For 11 point defects in crystals that contain oxygen, the table gives the distance to the site's neighbours and change in volume per atom calculated with MACE-MPA-0 in MACE.

```
crystal	crystal structure	defect	mean distance to neighbours (Å)	change in volume (%)
WMoO6	P4mm	Ta-doped, cell of 32 atoms	1.9561	0.46
ScGaO3	C2/m	8.33% N	1.9803	0.59
Ga2CdO4	spinel	12.5% N	2.0244	0.22
La2Zr2O7	Fd-3m	Ga-doped, cell of 44 atoms	2.0601	-0.81
Mg2ZnCdO4	C2/m	6.25% N	2.1639	0.06
GeSnO4	P-42_1m	Bi-doped, cell of 24 atoms	2.1810	3.35
ZrHfO4	I-4m2	5% F	2.2574	0.45
Li2PNO6	R32	25% Pt	2.2621	3.42
RbLiTa2O6	Pmm2	16.7% F	2.3145	3.30
Al2Ga2SnO8	C2/m	6.25% P	2.3358	7.67
Lu2TaNbO8	P2	Br-doped, cell of 24 atoms	2.5621	12.88
```

The largest change in volume per atom in the table belongs to Br-doped Lu2TaNbO8 (12.88 %), the smallest to Ga-doped La2Zr2O7 (-0.81 %). Crystals with a larger distance to the site's neighbours mostly have a larger change in volume per atom as well. Not every pair follows this. For Ga-doped La2Zr2O7, the distance to the site's neighbours is larger than for Ta-doped WMoO6 (2.0601 Å against 1.9561 Å), but the change in volume per atom is smaller (-0.81 % against 0.46 %).